We calculated the density, density of states near the Fermi level, formation energy and mean nearest-neighbour distance of 11 crystals that contain nickel with PBE, running the calculations in Quantum ESPRESSO. The table gathers the results.

| crystal | density (g/cm³) | DOS within 0.2 eV of the Fermi level (states/eV per atom) | formation energy (eV/atom) | mean nearest-neighbour distance (Å) |
|---|---|---|---|---|
| CoNi3N (R3m) | 7.764 | 1.05 | 0.247 | 1.74 |
| Cd2Co3Ni3C2 (Pmmm) | 8.810 | 0.66 | 0.059 | 2.07 |
| CoNi3Si3Ge (Pm) | 6.534 | 0.29 | -0.437 | 2.30 |
| NiPt3Si3Ge (Pm) | 11.090 | 0.29 | -0.560 | 2.40 |
| Fe2Co3Ni5 (P4/mmm) | 8.555 | 1.34 | 0.087 | 2.45 |
| MnCo2Ni (P4mm) | 8.754 | 1.37 | 0.061 | 2.47 |
| FeNiPt (P3m1) | 13.052 | 0.88 | -0.073 | 2.55 |
| TiCoNiAg (P4mm) | 8.309 | 0.38 | -0.117 | 2.55 |
| Ni3Sb (Pmmn) | 9.517 | 0.78 | -0.117 | 2.59 |
| NiRh2Sn (Heusler) | 10.712 | 1.29 | -0.234 | 2.68 |
| Li2InNi (F-43m) | 5.187 | 0.48 | -0.207 | 2.69 |

Scanning the formation energy column, you will find the largest value for CoNi3N, at 0.247 eV/atom, and the smallest for NiPt3Si3Ge, at -0.560 eV/atom. A crystal with a higher formation energy will, more often than not, also have a higher density of states near the Fermi level. Not every pair follows this rule. Cd2Co3Ni3C2 has a higher formation energy than NiRh2Sn (0.059 eV/atom against -0.234 eV/atom), yet its density of states near the Fermi level is lower: 0.66 states/eV per atom against 1.29 states/eV per atom. Calculations like these do not tell us whether all of these crystals can actually be made. Some of them exist only on paper.